Calculated Poisson's ratio, lattice parameter c and elastic constant C12 for 6 crystals of the CdI2 type are tabulated here. Method: optB88-vdW, program: SIESTA.

| crystal | Poisson's ratio | c (Å) | C12 (GPa) |
|---|---|---|---|
| SnS2 | 0.251 | 5.741 | 31.63 |
| PtSe2 | 0.249 | 5.392 | 46.53 |
| HfTe2 | 0.233 | 6.784 | 21.05 |
| HfS2 | 0.223 | 5.808 | 29.07 |
| PtS2 | 0.222 | 5.107 | 59.11 |
| HfSe2 | 0.221 | 6.204 | 25.58 |

The order by elastic constant C12 is the order by lattice parameter c turned around, for every crystal in the table.